Each row gives the elastic constant C33 and Debye temperature of one of 11 crystals of space group P3m1, as calculated with SevenNet-0 in SevenNet 0.13.0.

```
crystal	C33 (GPa)	elastic Debye temperature (K)
Zn6TeSe5	95.84	225
LaY	34.33	96
TiCrC	232.71	569
Ti2AlCu	161.62	256
Ta2VCN2	585.24	426
ZrHfVO6	277.76	507
LaLuY2O6	152.85	278
MgCd2CoO4	145.67	282
MgAg	97.28	219
Ga3CoCu	198.08	257
Zn2Cd2SeS3	102.92	226
```

Where the elastic constant C33 is higher, the Debye temperature is mostly higher too. Ti2AlCu and MgCd2CoO4 do not fit. The elastic constant C33 is higher for Ti2AlCu (161.62 GPa against 145.67 GPa), while the Debye temperature of Ti2AlCu is lower (256 K against 282 K). Elastic constant C33 ranges from 34.33 GPa for LaY to 585.24 GPa for Ta2VCN2.